Elastic constant C44, mean nearest-neighbour distance and shear modulus for crystals that contain lithium

9 crystals that contain lithium, elastic constant C44, mean nearest-neighbour distance and shear modulus. All values calculated with r2SCAN in GPAW.

```
crystal,structure,C44 (GPa),mean nearest-neighbour distance (Å),shear modulus (GPa)
CsLiCl2,P4/nmm,4,2.688,8
BaLi2Se2,I4/mmm,19,2.755,24
LiAlCd2Te4,I-42m,21,2.699,14
LiSc2Rh,Heusler,22,2.839,28
Li3In,Fm-3m,28,2.884,15
LiInGe,half-Heusler,46,2.734,42
LiAg7,Fm-3m,50,2.888,33
LiPt,CsCl type,72,2.546,48
LiRu2W,Heusler,90,2.605,92
```

Shear modulus ranges from 8 GPa for CsLiCl2 to 92 GPa for LiRu2W. Shear modulus and elastic constant C44 tend to rise together: where shear modulus is higher, elastic constant C44 is mostly higher. Against the tendency: shear modulus 24 GPa for BaLi2Se2 and 14 GPa for LiAlCd2Te4, elastic constant C44 19 GPa and 21 GPa. The elastic constant C44 of BaLi2Se2 is thus lower despite its higher shear modulus.